# Calculated energy above the bulk and mean nearest-neighbour distance for sheets that contain zirconium

Here we compare 11 sheets that contain zirconium. We calculate their energy above the bulk and mean nearest-neighbour distance with MACE-MPA-0+D3(BJ), using MACE.

| crystal | form | energy above the bulk (J/m²) | mean nearest-neighbour distance (Å) |
|---|---|---|---|
| CeZrS2O2 | single layer | 0.29 | 2.370 |
| ZrTiN2Cl2 | single layer | 0.30 | 2.216 |
| ZrTiP2Cl2 | single layer | 0.32 | 2.495 |
| ZrSn2Se3S3 | 2 layers | 0.40 | 2.606 |
| ZrSe2 | single layer | 0.42 | 2.703 |
| Zr3Se2S4 | 2 layers | 0.42 | 2.581 |
| ZrTe5 | 2 layers | 0.42 | 2.888 |
| ZrHf2Se6 | single layer | 0.43 | 2.679 |
| ZrHf2Se2S4 | 2 layers | 0.44 | 2.566 |
| ZrTiSn2S8 | 2 layers | 0.46 | 2.486 |
| ZrPbS2F2 | single layer | 0.95 | 2.464 |

We see no clear link between the mean nearest-neighbour distance and the energy above the bulk here. The mean nearest-neighbour distance hardly separates ZrTiSn2S8 (2.486 Å) from ZrPbS2F2 (2.464 Å), but the energy above the bulk does, with 0.46 J/m² against 0.95 J/m².